The following table contains calculated values of the outward shift of the neighbours and gap between filled and empty levels for 14 point defects in crystals that contain selenium. The calculations were performed in VASP 6.6.1 with r2SCAN.

| crystal | crystal structure | defect | mean outward shift of neighbours (Å) | gap between filled and empty levels (eV) |
|---|---|---|---|---|
| PbBi2Se4 | – | Bi vacancy, sheet, cell of 27 atoms | 0.289 | 0.000 |
| Zn2TeSe | R3m | Te-on-Se antisite, cell of 28 atoms | 0.134 | 1.209 |
| SnSe | rock salt | Sn vacancy, cell of 31 atoms | 0.034 | 0.000 |
| GeSn2Te2Se | P3m1 | Sn-on-Se antisite, cell of 24 atoms | −0.034 | 0.000 |
| Zn2SeS | P-4m2 | S-on-Se antisite, cell of 32 atoms | −0.086 | 2.194 |
| Zn2Cd2Se3S | Pm | S-on-Se antisite (site 3 of 3), cell of 32 atoms | −0.089 | 1.410 |
| MgSe | rock salt | Se vacancy, cell of 53 atoms | −0.094 | 1.086 |
| Sb4Te3Se3 | – | Te vacancy (site 1 of 3), sheet, cell of 19 atoms | −0.161 | 0.578 |
| ZnCd3Se4 | P-43m | Zn-on-Cd antisite, cell of 32 atoms | −0.162 | 1.161 |
| Mg2TeSe | Pmn2_1 | Se-on-Te antisite, cell of 32 atoms | −0.169 | 2.607 |
| MgHgTeSe | R3m | Mg-on-Te antisite, cell of 28 atoms | −0.186 | 0.000 |
| Zn5Te4Se | Cm | Zn-on-Te antisite (site 4 of 4), cell of 30 atoms | −0.195 | 0.666 |
| Hg2SeS | P-4m2 | Hg vacancy, cell of 31 atoms | −0.215 | 0.000 |
| NaPSe2 | C2/m | Se vacancy (5-fold site), cell of 31 atoms | −0.971 | 0.226 |

The values of outward shift of the neighbours do not follow those of gap between filled and empty levels in any recognizable pattern here. At 0.289 Å, the outward shift of the neighbours of the Bi vacancy in PbBi2Se4 is the largest in this set. That of the Se vacancy in NaPSe2, at −0.971 Å, is the smallest.